This table collects work function and density of states near the Fermi level for 17 films that contain cobalt, all obtained from BLYP calculations in SIESTA 5.4.2. The crystal structures were relaxed beforehand with a different method, PBEsol.

```
crystal,crystal structure,film,work function (eV),DOS within 0.2 eV of the Fermi level (states/eV per atom)
CoCuSi4(11-20),R-3m,7.7 Å,4.110,0.3
Al2CoNi(100),Pmma,6.1 Å,4.244,0.6
CoSi2(110),–,"8 Å, Si at the surface",4.466,0.7
MnCoSi(100),Pnma,8.4 Å,3.316,0.8
MnCoNiPd(110),Pmm2,8.5 Å,4.186,0.9
CoWP(010),Pnma,3.7 Å,3.941,1.0
AlFe2Co(110),P4/mmm,7.7 Å,4.024,1.0
CoCu3(110),Pmmm,4.1 Å,4.564,1.0
Co2AsI(11-20),P-6m2,10.8 Å,4.052,1.0
FeCoPt2(110),Pmmm,4.3 Å,4.657,1.1
HfCoW(110),Fmmm,6.4 Å,3.496,1.1
FeCoNi(100),I4mm,3.7 Å,3.713,1.2
CoPd(001),C2/m,13.1 Å,4.381,1.2
Co3Rh(311),Cu3Au type,6.5 Å,4.050,1.3
Ti2Co(001),I4/mmm,9.5 Å,2.966,1.4
CoNiPt2(110),Pmmm,4.3 Å,4.771,1.5
CoAg(10-10),R-3m,3.9 Å,4.137,1.7
```

- In this table, the work function and the density of states near the Fermi level show no clear relation.
- The work function ranges from 2.966 eV for Ti2Co(001) to 4.771 eV for CoNiPt2(110).
- CoCuSi4(11-20) and CoAg(10-10) have nearly the same work function (4.110 eV and 4.137 eV) but clearly different densities of states near the Fermi level (0.3 states/eV per atom and 1.7 states/eV per atom).